For 8 crystals that contain boron, estimated Vickers hardness, Debye temperature and linear thermal expansion coefficient at 300 K were calculated with PET-OMAD-S using UPET. The results are tabulated below.

| crystal | estimated Vickers hardness (GPa) | elastic Debye temperature (K) | linear thermal expansion at 300 K (×10⁻⁶/K) |
|---|---|---|---|
| In3BSb4 (P-43m) | 3.4 | 211 | 7 |
| AlB2P3 (Imm2) | 12.9 | 757 | 5 |
| B2PN (P3m1) | 24.3 | 1136 | 4 |
| Ga3BP4 (P-43m) | 8.0 | 460 | 4 |
| Ga2BP3 (P3m1) | 8.7 | 490 | 4 |
| Al2BAsP2 (I-4m2) | 7.3 | 500 | 4 |
| Al3BP4 (P-43m) | 7.7 | 574 | 3 |
| B2PN (P-4m2) | 28.4 | 1224 | 3 |

The highest Debye temperature is found for B2PN (P-4m2) and the lowest Debye temperature for In3BSb4, at 1224 K and 211 K. The estimated Vickers hardness and the Debye temperature largely follow each other: a higher estimated Vickers hardness usually comes with a higher Debye temperature.

The trend does not hold for Ga3BP4 and Al2BAsP2. With 8.0 GPa against 7.3 GPa, the estimated Vickers hardness of Ga3BP4 is higher, while its Debye temperature, 460 K against 500 K, is lower. The estimated Vickers hardness is higher for Ga2BP3 (8.7 GPa) than for Al3BP4 (7.7 GPa), but the Debye temperature is lower for Ga2BP3 (490 K) than for Al3BP4 (574 K), so this pair is another exception.